The table below lists the density of states near the Fermi level, net spin moment per atom and degree of spin polarisation near the Fermi level of 8 crystals of space group P-6m2, calculated with PBE in SIESTA 5.4.2. Before these calculations, the structures had been relaxed with a different method, PBEsol. The formula alone determines the mean atomic mass, so that column is not a result of the calculations.

| crystal | DOS within 0.2 eV of the Fermi level (states/eV per atom) | net moment per atom (μB) | mean atomic mass (u) | degree of spin polarisation (%) |
|---|---|---|---|---|
| Ti4TaN5 | 0.57 | 0.2 | 44.2 | 17 |
| Mn2FeCoGe2 | 0.73 | 1.0 | 61.7 | 4 |
| Mn2CoPdGe2 | 0.73 | 1.1 | 70.1 | 18 |
| TaVBe2P2 | 0.76 | 0.2 | 52.0 | 30 |
| Co3Ge2 | 0.92 | 0.4 | 64.4 | 33 |
| Co3Cu | 0.98 | 1.2 | 60.1 | 66 |
| In3Co4Au | 1.08 | 0.9 | 97.1 | 65 |
| CoNi2Ru | 1.36 | 0.7 | 69.3 | 34 |

As a rule, the higher the degree of spin polarisation near the Fermi level, the higher the density of states near the Fermi level, though not without exceptions. One pair that goes against it is Co3Cu (degree of spin polarisation near the Fermi level 66 %, density of states near the Fermi level 0.98 states/eV per atom) and CoNi2Ru (degree of spin polarisation near the Fermi level 34 %, density of states near the Fermi level 1.36 states/eV per atom). Co3Cu has the higher degree of spin polarisation near the Fermi level, yet its density of states near the Fermi level is lower.